Below you will find 10 crystals that contain nitrogen. Their band gaps were computed with LDA in GPAW 26.7.0. The crystal structures had been relaxed with r2SCAN+rVV10 before these calculations. Unlike the other columns, the mean atomic mass is taken from the formula and not from the calculations.

\begin{tabular}{lrrr}
\hline
crystal & structure & mean atomic mass (u) & band gap (eV) \\
\hline
BN & P-6m2 & 12.41 & 4.2 \\
AlBN2 & Pmm2 & 16.45 & 2.7 \\
B2PN & Amm2 & 16.65 & 0.3 \\
GaBN2 & P-6m2 & 27.14 & 1.4 \\
InB2N3 & Cmcm & 29.74 & 0.8 \\
Ga2BN3 & Amm2 & 32.05 & 2.5 \\
AlGa2N3 & Fmm2 & 34.74 & 1.2 \\
InBN2 & Aem2 & 38.41 & 1.0 \\
Ga3SbN2 & P3m1 & 59.82 & 0.0 \\
Al2In4Sb3N3 & P3m1 & 76.71 & 0.0 \\
\hline
\end{tabular}

On the whole, a higher mean atomic mass goes with a smaller band gap in this table. Expect some exceptions. An example that breaks the pattern: Ga2BN3 (mean atomic mass 32.05 u, band gap 2.5 eV) and B2PN (mean atomic mass 16.65 u, band gap 0.3 eV). Although the mean atomic mass of Ga2BN3 is higher, its band gap is larger. Another exception is AlGa2N3: it has a higher mean atomic mass than InB2N3 (34.74 u versus 29.74 u), but its band gap is larger (1.2 eV versus 0.8 eV).